# Table of crystals of four elements with computed bulk modulus, volume per atom and elastic constant C33

For 8 crystals of four elements, we calculated bulk modulus, volume per atom and elastic constant C33 with PET-OMat-S as implemented in UPET, and the results are collected below.

| crystal | bulk modulus (GPa) | volume per atom (Å³) | C33 (GPa) |
|---|---|---|---|
| Cr4WMo3N8 (P-3m1) | 270 | 9.28 | 654.7 |
| TiMoCN (P3m1) | 277 | 10.30 | 646.9 |
| YScAl2N4 (R3m) | 195 | 10.75 | 457.4 |
| Mn2CdSnO6 (P-3m1) | 139 | 12.49 | 246.8 |
| MnCr3GaIn (P4mm) | 131 | 13.46 | 145.0 |
| CoNi2RuSi8 (P4/mmm) | 159 | 13.65 | 202.6 |
| NbAlRhW (P4mm) | 190 | 15.83 | 289.9 |
| Mg2Zn4SeS5 (P3m1) | 60 | 21.73 | 116.0 |

Of all entries, Cr4WMo3N8 has the highest elastic constant C33, at 654.7 GPa, and Mg2Zn4SeS5 the lowest, at 116.0 GPa. There is a clear tendency in the table for a higher elastic constant C33 to come with a higher bulk modulus. Look at Cr4WMo3N8 and TiMoCN to see that the rule is not strict: Cr4WMo3N8 has a higher elastic constant C33 (654.7 GPa against 646.9 GPa), but a lower bulk modulus (270 GPa against 277 GPa). A mean elastic constant C33 of 586.3 GPa holds for the 3 crystals that contain nitrogen, while the rest average 200.1 GPa.

A word of caution: some of these crystals exist only on paper. Calculations of this kind don't show whether all of them can be made.